# Calculated band gaps for crystals that contain oxygen

Calculated band gaps for 9 crystals that contain oxygen. Method PBEsol0, program VASP 6.6.1. Geometry from a prior relaxation with r2SCAN. Mean atomic mass: taken from the formula, not computed.

\begin{tabular}{lrr}
\hline
crystal & mean atomic mass (u) & band gap (eV) \\
\hline
AlInO3 (R-3) & 37.96 & 4.97 \\
ZrO2 (P4\_2/nmc) & 41.07 & 6.40 \\
BaTi2PbO6 (P4/mmm) & 53.63 & 3.80 \\
Cu7AgO4 (C2/m) & 51.39 & 2.57 \\
TlCu7O4 (C2/m) & 59.43 & 2.35 \\
SrTi2PbO6 (P4/mmm) & 48.65 & 3.91 \\
Sc2Cd3SnO8 (Cm) & 48.13 & 3.01 \\
AlGaAg2O4 (P-3m1) & 47.06 & 3.09 \\
SiPbO4 (I4\_1md) & 49.88 & 2.90 \\
\hline
\end{tabular}

- In most rows a larger band gap goes with a lower mean atomic mass.
- Exception: BaTi2PbO6 has the larger band gap (3.80 eV vs 3.01 eV for Sc2Cd3SnO8), but its mean atomic mass is higher (53.63 u vs 48.13 u).
- SrTi2PbO6 against AlGaAg2O4 is a further case. The band gap of SrTi2PbO6 is larger (3.91 eV against 3.09 eV), while its mean atomic mass, at 48.65 u, is higher than the 47.06 u found for AlGaAg2O4.
- The largest band gap belongs to ZrO2 (6.40 eV) and the smallest to TlCu7O4 (2.35 eV).